Mean nearest-neighbour distance, surface energy and work function for films that contain tin: calculated values

The table below lists mean nearest-neighbour distance, surface energy and work function for 15 films that contain tin, all calculated with PBE in GPAW 26.7.0.

```json
[
  {"crystal": "Li2AgSn(110)", "crystal structure": "Heusler", "film": "9.2 Å", "mean nearest-neighbour distance (Å)": 2.87, "surface energy (J/m²)": 0.5, "work function (eV)": 3.561},
  {"crystal": "CuAuSn8(010)", "crystal structure": "C222", "film": "5.9 Å", "mean nearest-neighbour distance (Å)": 2.76, "surface energy (J/m²)": 0.3, "work function (eV)": 3.714},
  {"crystal": "InSn(010)", "crystal structure": "C2/m", "film": "8.5 Å", "mean nearest-neighbour distance (Å)": 3.05, "surface energy (J/m²)": 0.3, "work function (eV)": 3.775},
  {"crystal": "SnSb(110)", "crystal structure": "P4/mmm", "film": "8.7 Å", "mean nearest-neighbour distance (Å)": 2.94, "surface energy (J/m²)": 0.4, "work function (eV)": 3.977},
  {"crystal": "AgSn2(111)", "crystal structure": "fluorite", "film": "3.9 Å", "mean nearest-neighbour distance (Å)": 2.90, "surface energy (J/m²)": 0.4, "work function (eV)": 4.184},
  {"crystal": "Ti3Sn(001)", "crystal structure": "Cmcm", "film": "7.1 Å", "mean nearest-neighbour distance (Å)": 2.82, "surface energy (J/m²)": 1.6, "work function (eV)": 4.199},
  {"crystal": "PtSn2(111)", "crystal structure": "fluorite", "film": "7.6 Å", "mean nearest-neighbour distance (Å)": 2.80, "surface energy (J/m²)": 0.5, "work function (eV)": 4.240},
  {"crystal": "ZrSnTe(100)", "crystal structure": "P4/nmm", "film": "6.2 Å", "mean nearest-neighbour distance (Å)": 2.96, "surface energy (J/m²)": 1.0, "work function (eV)": 4.257},
  {"crystal": "Ni3Sn4(001)", "crystal structure": "C2/m", "film": "15.3 Å", "mean nearest-neighbour distance (Å)": 2.58, "surface energy (J/m²)": 0.9, "work function (eV)": 4.293},
  {"crystal": "Mn3Sn(0001)", "crystal structure": "P6_3/mmc", "film": "8.6 Å", "mean nearest-neighbour distance (Å)": 2.56, "surface energy (J/m²)": 1.6, "work function (eV)": 4.404},
  {"crystal": "VCo2Sn(110)", "crystal structure": "Heusler", "film": "6.4 Å", "mean nearest-neighbour distance (Å)": 2.51, "surface energy (J/m²)": 1.6, "work function (eV)": 4.460},
  {"crystal": "Cu2AuSn(100)", "crystal structure": "Ama2", "film": "6.7 Å", "mean nearest-neighbour distance (Å)": 2.67, "surface energy (J/m²)": 0.8, "work function (eV)": 4.513},
  {"crystal": "Si3Ge3SnC(010)", "crystal structure": "Cm", "film": "9.5 Å", "mean nearest-neighbour distance (Å)": 2.20, "surface energy (J/m²)": 0.7, "work function (eV)": 4.536},
  {"crystal": "Ge2SnPb(11-20)", "crystal structure": "P3m1", "film": "6.7 Å", "mean nearest-neighbour distance (Å)": 2.74, "surface energy (J/m²)": 0.5, "work function (eV)": 4.679},
  {"crystal": "MgCu2SnSe4(100)", "crystal structure": "C2/m", "film": "19.0 Å", "mean nearest-neighbour distance (Å)": 2.56, "surface energy (J/m²)": 0.2, "work function (eV)": 5.370}
]
```

There is a clear tendency in the table for a larger mean nearest-neighbour distance to come with a smaller work function. The tendency does not hold for ZrSnTe(100) compared with CuAuSn8(010). Although the mean nearest-neighbour distance of ZrSnTe(100) is larger, at 2.96 Å against 2.76 Å, its work function of 4.257 eV is larger than the 3.714 eV of CuAuSn8(010). A further counterexample: Ge2SnPb(11-20) has a larger mean nearest-neighbour distance than Mn3Sn(0001), 2.74 Å compared with 2.56 Å, and still its work function (4.679 eV) is larger than that of Mn3Sn(0001) (4.404 eV). Although CuAuSn8(010) and Ge2SnPb(11-20) share nearly the same mean nearest-neighbour distance, 2.76 Å and 2.74 Å, their work functions of 3.714 eV and 4.679 eV are clearly different. At one end of the mean nearest-neighbour distance range we find InSn(010) with 3.05 Å, and at the other end Si3Ge3SnC(010) with 2.20 Å.